Density of states near the Fermi level and surface energy in a set of films with (110) faces

This table reports calculated density of states near the Fermi level and surface energy for 10 films with (110) faces. The calculations were made with PBE in the unnamed code.

```
crystal,crystal structure,film,DOS within 0.2 eV of the Fermi level (states/eV per atom),surface energy (J/m²)
Ti2MnCo(110),P4/mmm,4.2 Å,1.22,2.23
TiW2(110),C2/m,7.8 Å,1.12,2.96
Fe3Si(110),Fm-3m,4.0 Å,1.08,2.20
AgSe(110),zinc blende,19.0 Å,0.93,0.24
Sc2Ta2GaAs(110),F222,4.5 Å,0.88,1.52
Ti3Co2NiSi3(110),Amm2,3.5 Å,0.83,2.33
LiNi2Sn(110),Heusler,8.5 Å,0.56,0.97
IrSn4(110),Ccce,5.6 Å,0.55,0.49
NiSi2(110),fluorite,9.6 Å,0.34,1.14
MgHgS2(110),P4/mmm,13.6 Å,0.21,0.23
```

Where one crystal has a higher surface energy than another, its density of states near the Fermi level is in most cases higher too. Compared with AgSe(110), NiSi2(110) has a higher surface energy, 1.14 J/m² against 0.24 J/m². Its density of states near the Fermi level, however, is lower: 0.34 states/eV per atom for NiSi2(110) and 0.93 states/eV per atom for AgSe(110). Ti3Co2NiSi3(110) and Fe3Si(110) also depart from the tendency. Although the surface energy of Ti3Co2NiSi3(110) is higher, at 2.33 J/m² compared with 2.20 J/m² for Fe3Si(110), its density of states near the Fermi level (0.83 states/eV per atom) is lower than that of Fe3Si(110) (1.08 states/eV per atom). The density of states near the Fermi level is highest for Ti2MnCo(110) and lowest for MgHgS2(110), with values of 1.22 states/eV per atom and 0.21 states/eV per atom.